I ran r2SCAN calculations in the unnamed code for 6 crystals of space group P-4m2 that contain tin. The table gives their minimum optical phonon frequency, mean nearest-neighbour distance and density.

<table>
<tr><th>crystal</th><th>min. optical phonon at Γ (cm⁻¹)</th><th>mean nearest-neighbour distance (Å)</th><th>density (g/cm³)</th></tr>
<tr><td>ZnSnAs2</td><td>63.36</td><td>2.50</td><td>5.5</td></tr>
<tr><td>Ge3Sn</td><td>66.89</td><td>2.53</td><td>5.4</td></tr>
<tr><td>ZnSnP2</td><td>84.92</td><td>2.41</td><td>4.5</td></tr>
<tr><td>Si3Sn</td><td>106.54</td><td>2.44</td><td>3.6</td></tr>
<tr><td>ZnSnSb2</td><td>47.55</td><td>2.69</td><td>5.6</td></tr>
<tr><td>GeSn2C</td><td>77.89</td><td>2.36</td><td>6.1</td></tr>
</table>

Crystals with a higher minimum optical phonon frequency mostly have a lower density. It is a tendency, not a strict rule. GeSn2C and ZnSnAs2 go against this. GeSn2C has the higher minimum optical phonon frequency, 77.89 cm⁻¹ against 63.36 cm⁻¹. Yet its density is higher, 6.1 g/cm³ against 5.5 g/cm³. GeSn2C has the highest density in the table, at 6.1 g/cm³. Si3Sn has the lowest, at 3.6 g/cm³.